## Crystals that contain nitrogen: minimum direct gaps

Calculated minimum direct gaps of 9 crystals that contain nitrogen. Method G0W0@PBE, program VASP. Crystal structures relaxed with r2SCAN before these calculations. The mean atomic mass is not a calculated result. It follows from the formula. These calculations do not show whether all of these crystals can be made. Some exist only on paper.

| crystal | structure | minimum direct gap (eV) | mean atomic mass (u) |
|---|---|---|---|
| AlBN2 | R3m | 5.6 | 16 |
| KNO3 | R3m | 7.1 | 20 |
| ScAlN2 | P4/mmm | 1.8 | 25 |
| Sc2AlN3 | Immm | 2.8 | 26 |
| ScAl2InN4 | P2/m | 3.1 | 34 |
| InAlN2 | P-6m2 | 2.2 | 42 |
| YGa5N6 | P-3m1 | 1.5 | 43 |
| YSc2InN4 | Pmmm | 1.7 | 44 |
| AlGaIn2N4 | Pm | 1.4 | 48 |

Mostly, a crystal with a larger minimum direct gap has a lower mean atomic mass. An exception is ScAl2InN4: its minimum direct gap is larger than that of ScAlN2 (3.1 eV against 1.8 eV), yet its mean atomic mass is higher (34 u against 25 u). Of all entries, KNO3 has the largest minimum direct gap and AlGaIn2N4 the smallest minimum direct gap, with 7.1 eV and 1.4 eV.